## Data memo: Poisson's ratio, elastic constant C13, volume per atom and elastic constant C12 of crystals of space group I4/mmm that contain oxygen

For each of 10 crystals of space group I4/mmm that contain oxygen, the Poisson's ratio, elastic constant C13, volume per atom and elastic constant C12 were calculated with MACE-MPA-0 using MACE and are given in the table below.

| crystal | Poisson's ratio | C13 (GPa) | volume per atom (Å³) | C12 (GPa) |
|---|---|---|---|---|
| YAgPt2O4 | 0.3848 | 94 | 13.52 | 169.5 |
| Lu2CuO4 | 0.3464 | 58 | 11.89 | 166.2 |
| AgPt2BiO4 | 0.3832 | 103 | 13.89 | 140.6 |
| Sr3Al2O6 | 0.2553 | 59 | 13.24 | 126.5 |
| Ca3Ru2O7 | 0.3626 | 128 | 12.60 | 112.8 |
| ZnCd4O5 | 0.3421 | 98 | 12.99 | 93.9 |
| La2AsO2 | 0.3320 | 65 | 20.59 | 88.4 |
| Ba2PdPbO4 | 0.3127 | 39 | 18.19 | 81.5 |
| BaO2 | 0.2979 | 53 | 17.41 | 60.3 |
| Mg4ZnO5 | 0.2305 | 102 | 9.77 | 56.2 |

The Poisson's ratio ranges from 0.2305 for Mg4ZnO5 to 0.3848 for YAgPt2O4. The elastic constant C12 and the Poisson's ratio tend to rise together. Where the elastic constant C12 is higher, the Poisson's ratio is mostly higher. Sr3Al2O6 departs from the tendency relative to La2AsO2: a higher elastic constant C12 (126.5 GPa against 88.4 GPa) with a lower Poisson's ratio (0.2553 against 0.3320).